This table gives calculated values of the band gaps for 10 crystals that contain chlorine. The calculations used HSE06@PBE and were carried out in GPAW. The calculations rest on crystal structures obtained beforehand by relaxation with PBEsol. Of the quantities listed, the mean atomic mass alone is taken from the formula and not from the calculations.

| crystal | structure | mean atomic mass (u) | band gap (eV) |
|---|---|---|---|
| Ag4Br3Cl | Pm-3m | 88.3 | 1.88 |
| CsKAgSbCl6 | F-43m | 61.4 | 2.13 |
| CsSnI2Cl | Pmmm | 108.2 | 2.17 |
| Rb2PdCl6 | Fm-3m | 54.5 | 2.48 |
| Ca3PCl3 | Pm-3m | 36.8 | 2.86 |
| CsRbPtCl6 | F-43m | 69.6 | 3.34 |
| CsCl | P6_3/mmc | 84.2 | 5.75 |
| Cs2LiYCl6 | Fm-3m | 57.4 | 6.54 |
| RbClO3 | R3m | 33.8 | 6.78 |
| NaLiB2Cl8 | Amm2 | 27.9 | 6.93 |

The values of the band gap span the interval between 1.88 eV, found for Ag4Br3Cl, and 6.93 eV, found for NaLiB2Cl8. In general, the mean atomic mass tends to be lower where the band gap is larger. One deviation concerns CsCl and Rb2PdCl6. The band gap is larger for CsCl, at 5.75 eV against 2.48 eV, but the mean atomic mass of CsCl, 84.2 u, is higher than that of Rb2PdCl6, 54.5 u. The crystals CsKAgSbCl6 and CsSnI2Cl are almost equal in band gap (2.13 eV and 2.17 eV) but distinctly different in mean atomic mass (61.4 u and 108.2 u).

Calculations of this kind do not establish whether all of these crystals can be synthesized, and some of them exist only as theoretical structures.